This table gives the electron affinity and band gap of 9 films that contain gallium, as obtained from PW91 calculations carried out in SIESTA. The crystal structures used here had been relaxed beforehand with PBEsol.

| crystal | crystal structure | film | electron affinity (eV) | band gap (eV) |
|---|---|---|---|---|
| Ga3SbAs2(100) | C2 | 6.2 Å | 4.6 | 0.266 |
| GaInN2(010) | Cm | 8.4 Å | 4.5 | 0.860 |
| Ga2AsN(11-20) | P3m1 | 7.1 Å | 4.3 | 0.674 |
| GaAs(110) | zinc blende | 18.1 Å | 3.9 | 0.903 |
| Al2GaIn2As5(010) | Cm | 8.3 Å | 3.9 | 1.211 |
| Ga2In2As3P(010) | Cm | 8.2 Å | 3.8 | 1.223 |
| Al2GaAs3(100) | Imm2 | 4.0 Å | 3.5 | 1.858 |
| Sc3Ga2N5(100) | C2/m | 13.5 Å | 3.2 | 0.836 |
| AlGaSi2O7(001) | – | 9 Å, Ga at the surface | 2.6 | 4.160 |

The band gap ranges from 0.266 eV for Ga3SbAs2(100) to 4.160 eV for AlGaSi2O7(001). Looking down the table, one sees that the band gap mostly runs opposite to the electron affinity: crystals with a larger electron affinity usually have a smaller band gap. The trend does not hold for Al2GaIn2As5(010) and Sc3Ga2N5(100). Although Al2GaIn2As5(010) has the larger electron affinity of the two (3.9 eV against 3.2 eV), its band gap is larger than that of Sc3Ga2N5(100) (1.211 eV against 0.836 eV).